## Overview of electron affinity, band gap and ionisation energy for films that contain oxygen

For 11 films that contain oxygen, the table lists electron affinity, band gap and ionisation energy. These are calculated values, obtained with r2SCAN in VASP. These calculations start from structures relaxed earlier with PBEsol.

\begin{tabular}{lrrrrr}
\hline
crystal & crystal structure & film & electron affinity (eV) & band gap (eV) & ionisation energy (eV) \\
\hline
Li9CuO5(311) & – & 14 Å, Cu at the surface & 1.1 & 2.223 & 3.373 \\
LaCO(010) & C2/m & 4.0 Å & 1.2 & 3.963 & 5.137 \\
Y2TeO2(100) & I4/mmm & 7.8 Å & 1.8 & 1.123 & 2.959 \\
TiZnO3(0001) & R-3 & 13.8 Å & 3.2 & 3.477 & 6.686 \\
ZrTiO4(100) & I-4m2 & 7.8 Å & 3.6 & 3.427 & 7.072 \\
AlInCu2O4(11-20) & R-3m & 7.7 Å & 4.0 & 0.513 & 4.483 \\
LiGaO2(001) & I4\_1/amd & 6.4 Å & 4.0 & 1.903 & 5.873 \\
LuVO4(110) & I4\_1/amd & 9.9 Å & 5.0 & 3.018 & 8.029 \\
Ge3Sn2O10(001) & – & 7 Å, Sn at the surface & 5.3 & 0.601 & 5.881 \\
CaSb2O6(11-20) & P-31m & 5.3 Å & 5.3 & 2.343 & 7.634 \\
GeO2(001) & rutile & 4.3 Å & 6.2 & 0.992 & 7.225 \\
\hline
\end{tabular}

The electron affinity ranges from 1.1 eV for Li9CuO5(311) up to 6.2 eV for GeO2(001). In most cases a larger electron affinity goes with a higher ionisation energy, although there are exceptions. AlInCu2O4(11-20) goes against this: its electron affinity is larger than that of TiZnO3(0001) (4.0 eV against 3.2 eV), yet its ionisation energy is lower (4.483 eV against 6.686 eV).